**Calculated minimum direct gap, ionisation energy and electron affinity of films that contain indium**

For 9 films that contain indium we compute the minimum direct gap, ionisation energy and electron affinity with PBEsol+D3(BJ), using SIESTA, and collect the results in the table below. We take the crystal structures from relaxations carried out beforehand with r2SCAN.

| crystal | crystal structure | film | minimum direct gap (eV) | ionisation energy (eV) | electron affinity (eV) |
|---|---|---|---|---|---|
| In5Sb2P3(100) | Imm2 | 6.5 Å | 0.73 | 4.9 | 4.37 |
| Ga2InSb3(100) | I-4m2 | 4.4 Å | 0.83 | 4.7 | 3.86 |
| Al2GaInSb2P2(010) | Cm | 10.4 Å | 0.88 | 4.6 | 3.78 |
| In5Sb2AsP2(11-20) | R3m | 8.7 Å | 0.97 | 4.8 | 3.84 |
| AlIn2Sb3(100) | I-4m2 | 4.5 Å | 1.17 | 4.8 | 3.63 |
| GaInS3(11-20) | R3c | 12.7 Å | 1.42 | 6.4 | 5.00 |
| Al2InSb3(100) | Imm2 | 4.4 Å | 1.47 | 4.9 | 3.50 |
| AlIn2P2N(11-20) | P3m1 | 3.8 Å | 1.99 | 5.5 | 3.56 |
| InCdSbS(11-20) | R3m | 4.4 Å | 2.14 | 5.3 | 3.16 |

GaInS3(11-20) shows the largest electron affinity in the table (5.00 eV), while InCdSbS(11-20) shows the smallest (3.16 eV). A larger electron affinity tends to go with a smaller minimum direct gap in this table.

Compare GaInS3(11-20) with Al2GaInSb2P2(010). The electron affinity of GaInS3(11-20) is larger (5.00 eV against 3.78 eV), while its minimum direct gap is larger (1.42 eV against 0.88 eV). The mean electron affinity is 4.21 eV among the 3 crystals that contain gallium and 3.68 eV among the others. AlIn2Sb3(100) and AlIn2P2N(11-20) have nearly the same electron affinity, 3.63 eV and 3.56 eV, yet their minimum direct gap differs clearly: 1.17 eV against 1.99 eV.